The table lists the band gaps of 10 crystals of space group Fm-3m, calculated with PBE in FLEUR. Structure relaxation had been done earlier with PBEsol. No calculation was needed for the mean atomic mass, which followed from the formula.

| crystal | mean atomic mass (u) | band gap (eV) |
|---|---|---|
| Ca6ZrO8 | 30.6 | 4.082 |
| Ca2ZrHfO6 | 44.6 | 3.543 |
| SrCaHf2O6 | 58.1 | 3.792 |
| Ba2HfTiO6 | 59.7 | 2.531 |
| La2AlBiO6 | 61.0 | 0.882 |
| Cu3Sn | 77.3 | 0.000 |
| In6I3N | 108.4 | 0.000 |
| Cs2HfI6 | 134.0 | 2.089 |
| NbVIr6 | 162.1 | 0.000 |
| AgW3 | 164.8 | 0.000 |

Crystals with a larger band gap mostly had a lower mean atomic mass. Cs2HfI6 (band gap 2.089 eV, mean atomic mass 134.0 u) and Cu3Sn (band gap 0.000 eV, mean atomic mass 77.3 u) did not fit: the crystal with the larger band gap had the higher mean atomic mass. Averaged over the 3 crystals that contain calcium, the band gap was 3.806 eV, against 0.786 eV for the rest. Measured band gaps are usually larger than those calculated with PBE.